## Computed values of elastic constant C44, elastic constant C11, lattice parameter a and minimum optical phonon frequency for crystals of space group I-4 that contain oxygen

Calculated values of elastic constant C44, elastic constant C11, lattice parameter a and minimum optical phonon frequency are given below for 12 crystals of space group I-4 that contain oxygen. All were obtained with PET-OMAD-S using UPET 0.3.1.

| crystal | C44 (GPa) | C11 (GPa) | a (Å) | min. optical phonon at Γ (cm⁻¹) |
|---|---|---|---|---|
| BNO4 | 125 | 264 | 4.0130 | 294.2 |
| BaSrWMoO8 | 28 | 104 | 5.5094 | 68.5 |
| BAsO4 | 52 | 118 | 4.5213 | 204.9 |
| VBi2PO8 | 41 | 200 | 5.0137 | 74.7 |
| CaMgW2O8 | 7 | 143 | 5.0983 | 72.6 |
| VBi2SbO8 | 29 | 176 | 5.2366 | 62.0 |
| SiGeO4 | 32 | 69 | 4.9925 | 156.6 |
| BPO4 | 65 | 144 | 4.3891 | 223.1 |
| SnSiO4 | 21 | 45 | 5.2529 | 131.8 |
| BeSO4 | 42 | 83 | 4.5470 | 177.4 |
| AlPO4 | 19 | 63 | 5.0545 | 116.2 |
| CdSO4 | 7 | 35 | 5.2605 | 74.4 |

In the series BNO4 125 GPa, BPO4 65 GPa, BAsO4 52 GPa, a single element is replaced by the next one down its group, and the elastic constant C44 falls at each step. Where the elastic constant C44 is higher, the lattice parameter a is, as a rule, smaller. An exception is formed by BaSrWMoO8 and CaMgW2O8: the elastic constant C44 of BaSrWMoO8 (28 GPa) is higher than that of CaMgW2O8 (7 GPa), yet its lattice parameter a (5.5094 Å) is larger than that of CaMgW2O8 (5.0983 Å). A mean elastic constant C44 of 81 GPa is found for the 3 crystals that contain boron, compared with 25 GPa for the remainder. Some of these crystals exist only on paper, and calculations of this kind do not show whether all of them can be made.